Using PBE+U in VASP, formation energy and band gap on the k-point mesh were calculated for 7 crystals that contain iron, and the table gives the results. Gaps under 0.1 eV are given as zero.

\begin{tabular}{lrr}
\hline
crystal & formation energy (eV/atom) & gap on the k-point mesh (eV) \\
\hline
CsFe2F7 (I4/mcm) & -2.788 & 3.99 \\
Sm3TbFe4O12 (P-42m) & -2.776 & 3.08 \\
SrHoFe2O5 (P4/nmm) & -2.591 & 0.93 \\
MgV2FeO6 (P1) & -2.422 & 0.98 \\
Li3Fe2NiO6 (C2/m) & -1.805 & 0.00 \\
VFe2As3O12 (Cmm2) & -1.773 & 0.20 \\
Na14MnFeO9 (P3) & -1.504 & 0.00 \\
\hline
\end{tabular}

At the top of the range, Na14MnFeO9 reaches a formation energy of −1.504 eV/atom. At the bottom stands CsFe2F7 with −2.788 eV/atom. The band gap on the k-point mesh and the formation energy tend to move in opposite directions: a crystal whose band gap on the k-point mesh is larger usually has a lower formation energy. Compare MgV2FeO6 with SrHoFe2O5: MgV2FeO6 has the larger band gap on the k-point mesh, 0.98 eV against 0.93 eV, and still its formation energy (−2.422 eV/atom) is higher than that of SrHoFe2O5 (−2.591 eV/atom).